## Calculated lattice parameter b and bulk modulus for crystals of space group Fmm2

This table covers 6 crystals of space group Fmm2 and gives lattice parameter b and bulk modulus for each. The values come from PBEsol calculations run in Quantum ESPRESSO 7.5.

| crystal | b (Å) | bulk modulus (GPa) |
|---|---|---|
| Cs2SnBr3Cl3 | 10.6869 | 10.9 |
| Si3Ge | 9.4319 | 79.8 |
| Si2GeSn | 9.6790 | 64.6 |
| Mg2Cd2Te3Se | 9.0257 | 41.1 |
| Si3Sn | 9.6084 | 69.2 |
| Si2SnC | 8.9330 | 99.5 |

No crystal in the table exceeds Si2SnC in bulk modulus, at 99.5 GPa. None falls below Cs2SnBr3Cl3, at 10.9 GPa. Lattice parameter b and bulk modulus run in opposite directions, as a rule. A larger lattice parameter b mostly comes with a lower bulk modulus. Compare Si3Sn with Mg2Cd2Te3Se. The lattice parameter b is 9.6084 Å for Si3Sn and 9.0257 Å for Mg2Cd2Te3Se. The bulk modulus is 69.2 GPa and 41.1 GPa. So Si3Sn has the larger lattice parameter b and yet the higher bulk modulus.